Below are maximum atomic spin moment and gap between filled and empty levels of 10 point defects in crystals that contain oxygen. All values were calculated with PBE using GPAW. Before the calculations, each structure was relaxed using PBEsol.

| crystal | crystal structure | defect | max. spin moment of an atom (μB) | gap between filled and empty levels (eV) |
|---|---|---|---|---|
| GeSnO4 | P-42_1m | Ge vacancy, cell of 23 atoms | 0.39 | 0.000 |
| BaSrTi2O6 | R3m | 16.7% N | 0.27 | 0.000 |
| MgZn2O3 | P-3m1 | Zn vacancy, +3% biaxial strain in the (0001) plane, cell of 23 atoms | 0.17 | 0.000 |
| HfSiO4 | F-43m | Al-doped, cell of 24 atoms | 0.08 | 0.000 |
| ZrO2 | P4_2/nmc | Bi-doped, cell of 24 atoms | 0.17 | 0.172 |
| LiBrO4 | – | Se-doped, sheet, cell of 24 atoms | 0.14 | 0.197 |
| HfO2 | P2_1/c | 12.5% N | 0.26 | 0.328 |
| Zr2SiGeO8 | I-4 | Ta-doped, cell of 24 atoms | 0.69 | 0.362 |
| Zr3HfO8 | Amm2 | 12.5% N | 0.26 | 0.576 |
| Hf2TiVO8 | Cm | 12.5% N | 0.00 | 1.715 |

In this set, maximum atomic spin moment shows no clear dependence on gap between filled and empty levels.